Calculated values of the density, bulk modulus and shear modulus are presented for 9 crystals of space group Amm2. The calculations were carried out with UPET 0.3.1 at the PET-OMAD-S level. Values of the mean atomic mass are derived from the formula rather than from the calculations.

| crystal | mean atomic mass (u) | density (g/cm³) | bulk modulus (GPa) | shear modulus (GPa) |
|---|---|---|---|---|
| Ca4InAuN2 | 62.51 | 5.1 | 53.25 | 26 |
| TaVIn2O8 | 49.13 | 5.7 | 75.44 | 38 |
| Ca2GaSb | 67.91 | 4.2 | 40.76 | 23 |
| HfTaSi4 | 78.63 | 8.6 | 148.80 | 82 |
| Na3LiCr2O8 | 21.99 | 2.8 | 38.84 | 16 |
| TiNbCu4 | 65.83 | 8.3 | 153.34 | 41 |
| Ag7Au2Sn3 | 125.43 | 11.1 | 92.95 | 9 |
| Ta3W3B2P2 | 117.79 | 14.9 | 261.35 | 111 |
| Nb3CN2 | 53.12 | 7.7 | 270.61 | 145 |

A higher bulk modulus is, for the most part, accompanied by a higher shear modulus. Ag7Au2Sn3 and Ca4InAuN2 run counter to this tendency. The bulk modulus of Ag7Au2Sn3 (92.95 GPa) exceeds that of Ca4InAuN2 (53.25 GPa), whereas the shear modulus of Ag7Au2Sn3 (9 GPa) is lower than that of Ca4InAuN2 (26 GPa). Of the crystals considered, Nb3CN2 has the highest bulk modulus, at 270.61 GPa, whereas Na3LiCr2O8 has the lowest, at 38.84 GPa.